## Calculated band gaps of crystals that contain molybdenum

The band gaps given here for 12 crystals that contain molybdenum are calculated values (HSE06, VASP 6.6.1). Structural relaxation was carried out beforehand with PBEsol. The column of mean atomic masses follows from the formulas and requires no calculation of the crystals.

<table>
<tr><th>crystal</th><th>structure</th><th>mean atomic mass (u)</th><th>band gap (eV)</th></tr>
<tr><td>CrMo</td><td>Cmmm</td><td>74</td><td>0.0</td></tr>
<tr><td>Ba2MnMoO6</td><td>Fm-3m</td><td>52</td><td>0.5</td></tr>
<tr><td>TiMoN2</td><td>P3m1</td><td>43</td><td>0.0</td></tr>
<tr><td>AlMo3</td><td>Fm-3m</td><td>79</td><td>0.0</td></tr>
<tr><td>WMoSe6</td><td>P4mm</td><td>94</td><td>0.0</td></tr>
<tr><td>WMoO6</td><td>Pmm2</td><td>47</td><td>1.2</td></tr>
<tr><td>Cd2WMoO8</td><td>P2</td><td>53</td><td>3.9</td></tr>
<tr><td>HfMoS3</td><td>P2_1/m</td><td>74</td><td>0.0</td></tr>
<tr><td>WMoO6</td><td>P4cc</td><td>47</td><td>1.9</td></tr>
<tr><td>TiMoN2O2</td><td>C2/m</td><td>34</td><td>2.6</td></tr>
<tr><td>MgMoO4</td><td>I4_1/amd</td><td>31</td><td>5.1</td></tr>
<tr><td>CdMoF6</td><td>R-3</td><td>40</td><td>2.3</td></tr>
</table>

The mean band gap is 2.5 eV over the 6 entries that contain oxygen and 0.4 eV over all other entries. A larger band gap is mostly accompanied by a lower mean atomic mass in this table. Although the band gap of Cd2WMoO8 (3.9 eV) is larger than that of TiMoN2 (0.0 eV), the mean atomic mass of Cd2WMoO8 (53 u) is higher than that of TiMoN2 (43 u).